The table below lists the pair interaction energy and density of states near the Fermi level of 6 point defects in crystals that contain titanium. All values were calculated with PBEsol in the unnamed code.

| crystal | crystal structure | defect | pair interaction energy, negative for attraction (eV) | DOS within 0.4 eV of the Fermi level (states/eV per atom) |
|---|---|---|---|---|
| TiAl | P4/mmm | middle pair of Ge dopants, cell of 32 atoms | 0.05 | 0.8 |
| TiAl2 | I4_1/amd | middle pair of Ge dopants, cell of 24 atoms | 0.08 | 0.5 |
| Ti | P6/mmm | middle pair of Sn dopants, cell of 36 atoms | 0.00 | 1.1 |
| ZrTi4N5 | C2/m | far pair of Mo dopants, cell of 30 atoms | 0.00 | 0.4 |
| TiCo | CsCl type | middle pair of Fe dopants, cell of 32 atoms | 0.01 | 1.0 |
| Ti3Se4 | P6_3/m | middle pair of Mo dopants, cell of 28 atoms | -0.02 | 0.5 |

The highest pair interaction energy in the table belongs to TiAl2 (middle pair of Ge dopants), with 0.08 eV, and the lowest pair interaction energy to Ti3Se4 (middle pair of Mo dopants), with -0.02 eV. Knowing the density of states near the Fermi level of a crystal in this set tells one little about its pair interaction energy.